### Crystals of space group Pm: lattice parameter a and lattice parameter b

Here we look at 7 crystals of space group Pm. The table shows their lattice parameter a and lattice parameter b. We calculated these values with optB88-vdW, using VASP 6.6.1. Not every crystal here has been made. Some exist only on paper, and calculations of this kind cannot tell us which ones can be.

```json
[
  {"crystal": "Ga2In2Sb3As", "a (Å)": 7.7186, "b (Å)": 4.4575},
  {"crystal": "Mg2Hg2TeSe2S", "a (Å)": 7.4771, "b (Å)": 4.3667},
  {"crystal": "Ga2TeSe", "a (Å)": 6.8655, "b (Å)": 3.9887},
  {"crystal": "GeSnSe3S", "a (Å)": 6.0158, "b (Å)": 3.7330},
  {"crystal": "GeSnSeS3", "a (Å)": 5.9610, "b (Å)": 3.6352},
  {"crystal": "WMoS4", "a (Å)": 5.7351, "b (Å)": 3.2234},
  {"crystal": "TiTaWN3", "a (Å)": 5.7647, "b (Å)": 2.9015}
]
```

- The lattice parameter a and the lattice parameter b tend to move together. Where the lattice parameter a is larger, the lattice parameter b is usually larger too. A few crystals may not follow this.
- Take TiTaWN3 and WMoS4 as a counterexample. Their lattice parameter a values are 5.7647 Å and 5.7351 Å. Their lattice parameter b values are 2.9015 Å and 3.2234 Å. So TiTaWN3 has the larger lattice parameter a, but its lattice parameter b is smaller.
- Which crystal has the largest lattice parameter a? The answer is Ga2In2Sb3As, with 7.7186 Å. The smallest lattice parameter a is found for WMoS4, with 5.7351 Å.